**Calculated electron affinity, minimum direct gap and ionisation energy of single layers that contain sulfur**

Below are the electron affinity, minimum direct gap and ionisation energy of 10 single layers that contain sulfur. All values come from calculations with HSE06 in VASP. All calculations start from structures previously relaxed with PBE+D3(BJ).

```
crystal	electron affinity (eV)	minimum direct gap (eV)	ionisation energy (eV)
HfS2	4.90	2.99	6.929
ZrS2	5.04	2.60	6.959
TiS3	4.70	1.14	5.841
Bi2Se2S	4.87	1.79	6.422
Hf2SeS3	4.91	1.66	6.505
TiS2	5.47	1.11	6.052
Zr2PtSnS8	5.15	1.75	6.903
Bi4Te3S3	4.87	1.25	5.824
Al2SeS	3.77	3.52	6.646
SnS2	4.95	2.69	7.359
```

The largest minimum direct gap in the table belongs to Al2SeS (3.52 eV), the smallest to TiS2 (1.11 eV). The minimum direct gap and the ionisation energy tend to rise together: crystals with a larger minimum direct gap mostly show a higher ionisation energy. With a minimum direct gap of 3.52 eV, Al2SeS exceeds ZrS2 (2.60 eV) in this respect, yet the ionisation energy of Al2SeS, 6.646 eV, is lower than that of ZrS2, 6.959 eV.